### Results for crystals of space group P6_3/mmc that contain gold: maximum zone-centre phonon frequency without LO shift, minimum optical phonon frequency and mean nearest-neighbour distance

Each row gives the calculated maximum zone-centre phonon frequency without LO shift, minimum optical phonon frequency and mean nearest-neighbour distance for one of 10 crystals of space group P6_3/mmc that contain gold. The calculations used PET-OMat-S, run in UPET 0.3.1.

| crystal | max. phonon at Γ, no LO shift (cm⁻¹) | min. optical phonon at Γ (cm⁻¹) | mean nearest-neighbour distance (Å) |
|---|---|---|---|
| AuCl | 109.2 | 13 | 2.47 |
| Au | 135.1 | 21 | 2.92 |
| PrCdAu | 139.8 | 34 | 3.01 |
| SrAuAs | 150.3 | 48 | 2.87 |
| LaGaAu | 162.9 | 14 | 2.89 |
| InNiAu | 185.5 | −40 | 2.71 |
| YGaAu | 191.5 | −36 | 2.80 |
| MgAu3 | 204.3 | 47 | 2.90 |
| CaAuAs | 205.0 | −27 | 2.80 |
| Li2AuP | 420.5 | −63 | 2.52 |

A higher minimum optical phonon frequency generally goes with a larger mean nearest-neighbour distance. Compare SrAuAs and Au. The minimum optical phonon frequency is higher for SrAuAs (48 cm⁻¹) than for Au (21 cm⁻¹), while the mean nearest-neighbour distance is smaller for SrAuAs (2.87 Å) than for Au (2.92 Å).

The phonon frequencies in this table follow the usual convention, with imaginary frequencies shown as negative numbers. Where these occur, the structure is unstable in its present form.